### Bulk modulus, Poisson's ratio, elastic constant C11 and elastic constant C44 of selected crystals that contain indium

All values below are calculated results, not measurements: bulk modulus, Poisson's ratio, elastic constant C11 and elastic constant C44 of 12 crystals that contain indium, obtained with PET-MAD-S 1.6 using UPET.

```json
[
  {"crystal": "InSb", "structure": "zinc blende", "bulk modulus (GPa)": 44, "Poisson's ratio": 0.293, "C11 (GPa)": 62.6, "C44 (GPa)": 29},
  {"crystal": "ScAl2InN4", "structure": "I-4", "bulk modulus (GPa)": 171, "Poisson's ratio": 0.298, "C11 (GPa)": 241.5, "C44 (GPa)": 123},
  {"crystal": "YAl2InN4", "structure": "P3m1", "bulk modulus (GPa)": 154, "Poisson's ratio": 0.375, "C11 (GPa)": 242.5, "C44 (GPa)": 17},
  {"crystal": "Ga2InB2As5", "structure": "I-4m2", "bulk modulus (GPa)": 82, "Poisson's ratio": 0.235, "C11 (GPa)": 153.3, "C44 (GPa)": 65},
  {"crystal": "GaInF6", "structure": "R-3", "bulk modulus (GPa)": 33, "Poisson's ratio": 0.122, "C11 (GPa)": 69.0, "C44 (GPa)": 53},
  {"crystal": "InCuSn", "structure": "I4/mmm", "bulk modulus (GPa)": 62, "Poisson's ratio": 0.362, "C11 (GPa)": 88.3, "C44 (GPa)": 15},
  {"crystal": "GaInN2", "structure": "P-4m2", "bulk modulus (GPa)": 160, "Poisson's ratio": 0.293, "C11 (GPa)": 290.9, "C44 (GPa)": 112},
  {"crystal": "GaInSb2", "structure": "P3m1", "bulk modulus (GPa)": 44, "Poisson's ratio": 0.266, "C11 (GPa)": 79.7, "C44 (GPa)": 20},
  {"crystal": "AlIn2As2N", "structure": "I-4m2", "bulk modulus (GPa)": 79, "Poisson's ratio": 0.300, "C11 (GPa)": 141.8, "C44 (GPa)": 46},
  {"crystal": "GaIn6As5N2", "structure": "R3m", "bulk modulus (GPa)": 69, "Poisson's ratio": 0.313, "C11 (GPa)": 110.2, "C44 (GPa)": 25},
  {"crystal": "In3SbAsP", "structure": "P3m1", "bulk modulus (GPa)": 53, "Poisson's ratio": 0.303, "C11 (GPa)": 87.9, "C44 (GPa)": 22},
  {"crystal": "Ga5InN6", "structure": "P4/mmm", "bulk modulus (GPa)": 233, "Poisson's ratio": 0.261, "C11 (GPa)": 451.6, "C44 (GPa)": 185}
]
```

The bulk modulus of Ga5InN6 is the highest in the set (233 GPa), and that of GaInF6 is the lowest (33 GPa). In most cases, the crystal with the higher elastic constant C11 also has the higher bulk modulus. YAl2InN4 and ScAl2InN4 do not fit the tendency. The elastic constant C11 of YAl2InN4 is higher (242.5 GPa against 241.5 GPa), while its bulk modulus is lower (154 GPa against 171 GPa).